The following table reports calculated values of the net spin moment per atom and surface energy for 10 films that contain oxygen, obtained at the HSE06 level in the unnamed plane-wave code.

<table>
<tr><th>crystal</th><th>crystal structure</th><th>film</th><th>net moment per atom (μB)</th><th>surface energy (J/m²)</th></tr>
<tr><td>Ba2CuP2O8(001)</td><td>C2/m</td><td>6.6 Å</td><td>0.08</td><td>0.3</td></tr>
<tr><td>Mn2As2O7(110)</td><td>C2/m</td><td>15.7 Å</td><td>0.91</td><td>0.4</td></tr>
<tr><td>NiMoO4(110)</td><td>Cmcm</td><td>4.7 Å</td><td>0.33</td><td>0.6</td></tr>
<tr><td>MgVO3(010)</td><td>Cmcm</td><td>5.1 Å</td><td>0.20</td><td>0.8</td></tr>
<tr><td>NiWO4(010)</td><td>P2/c</td><td>5.6 Å</td><td>0.33</td><td>0.8</td></tr>
<tr><td>Nb2Cu3O8(001)</td><td>P-1</td><td>17.3 Å</td><td>0.23</td><td>0.8</td></tr>
<tr><td>CuWO4(001)</td><td>P2/c</td><td>10.0 Å</td><td>0.17</td><td>0.9</td></tr>
<tr><td>CoAs2O6(10-11)</td><td>P-31m</td><td>9.1 Å</td><td>0.33</td><td>0.9</td></tr>
<tr><td>Mg4VO5(001)</td><td>I4/m</td><td>6.4 Å</td><td>0.30</td><td>1.0</td></tr>
<tr><td>MoO2(311)</td><td>fluorite</td><td>8.9 Å</td><td>0.67</td><td>2.1</td></tr>
</table>

No consistent connection between the net spin moment per atom and the surface energy emerges from these data. For the 3 crystals that contain copper, the mean net spin moment per atom comes to 0.16 μB, and for the remaining crystals to 0.44 μB. The largest net spin moment per atom in the set belongs to Mn2As2O7(110) (0.91 μB), and the smallest to Ba2CuP2O8(001) (0.08 μB).